### Computed minimum direct gap, electron affinity and ionisation energy: films that contain carbon

For 16 films that contain carbon, the minimum direct gap, electron affinity and ionisation energy were calculated with r2SCAN. The calculations were run in VASP, and the results are collected in the table. All structures had been relaxed beforehand, with PBEsol.

```
crystal,crystal structure,film,minimum direct gap (eV),electron affinity (eV),ionisation energy (eV)
Li2CO3(001),C2/c,8.4 Å,5.91,0.61,6.436
Cs2PtC2(11-20),P-3m1,11.2 Å,1.23,0.72,1.894
LaCO(010),C2/m,5.9 Å,3.22,1.32,4.438
LaLuCO(11-20),R3m,7.1 Å,0.91,1.82,2.686
SnC(10-10),P6_3mc,"12.3 Å, H-capped",1.81,2.80,4.611
Mg3NiC4(010),Immm,4.3 Å,0.77,3.27,4.005
Si5C(100),I-4m2,"3.6 Å, H-capped",1.14,3.32,4.459
NbSiC2(11-20),P6_3mc,6.4 Å,0.75,3.55,4.224
CO2(001),P4_12_12,4.2 Å,6.10,3.69,9.661
Ga2CS(11-20),R3m,10.5 Å,1.34,3.91,5.213
MgSnCS(11-20),R3m,3.8 Å,1.26,4.24,5.384
Si2GeC(11-20),P3m1,3.4 Å,0.77,4.29,5.032
Ge3C(11-20),P3m1,7.2 Å,0.51,4.36,4.539
Si4C(100),I-4m2,3.5 Å,0.44,4.40,4.590
Si3Sn2C(100),Imm2,11.2 Å,0.21,4.60,4.804
Si2Ge3C(010),Cm,7.2 Å,0.50,4.69,4.976
```

In general, the electron affinity is smaller where the minimum direct gap is larger. CO2(001) and Cs2PtC2(11-20) go against this. Although the minimum direct gap of CO2(001) (6.10 eV) is larger than that of Cs2PtC2(11-20) (1.23 eV), a larger electron affinity is obtained for CO2(001): 3.69 eV against 0.72 eV.